Below are 11 crystals of space group P-3m1. Their volume per atom and degree of spin polarisation near the Fermi level come from rev-vdW-DF2 calculations carried out in VASP 6.6.1.

```
crystal,volume per atom (Å³),degree of spin polarisation (%)
FeCl2,20.3,100
FeBr2,24.2,100
FeI2,30.4,97
Co3Ni2Cu,10.8,69
VPtS4,18.1,68
Mn2Ge2O5,11.7,68
VPt2Se6,20.8,67
HfVSe2S2,21.0,45
TiPtTe2Se2,24.0,43
Fe2Ge2O5,12.1,36
NbVSe2S2,19.3,1
```

The volume per atom does not follow the degree of spin polarisation near the Fermi level in any clear way here. Mn2Ge2O5 and VPt2Se6 show that a similar degree of spin polarisation near the Fermi level need not mean a similar volume per atom. The degrees of spin polarisation near the Fermi level are 68 % and 67 %, the volumes per atom 11.7 Å³ and 20.8 Å³. Calculations of this kind do not show whether all of these crystals can be made. Some of them exist only on paper.